We calculated the formation energy and volume per atom of 9 crystals of space group P-4m2 that contain tellurium with PET-OMat-S+D3(BJ), using UPET, and collected the results in the table below. The mean atomic mass in the table was obtained directly from the formula and not from the calculations.

| crystal | formation energy (eV/atom) | volume per atom (Å³) | mean atomic mass (u) |
|---|---|---|---|
| Zn4TeS3 | -0.71 | 21.47 | 61 |
| Cd4TeS3 | -0.58 | 27.37 | 84 |
| Zn2TeSe | -0.50 | 25.39 | 84 |
| InCuTe2 | -0.08 | 26.66 | 108 |
| Hg4TeS3 | -0.15 | 28.11 | 128 |
| HgZnTe2 | -0.22 | 31.50 | 130 |
| HgCdTe2 | -0.21 | 34.96 | 142 |
| Hg2TeSe | -0.11 | 32.31 | 152 |
| HgPbTe2 | -0.06 | 41.14 | 166 |

The mean atomic mass tended to rise with the volume per atom. The comparison of Cd4TeS3 with InCuTe2 ran counter to this: a volume per atom of 27.37 Å³ against 26.66 Å³ came with a mean atomic mass of 84 u against 108 u, so the mean atomic mass of Cd4TeS3 was lower.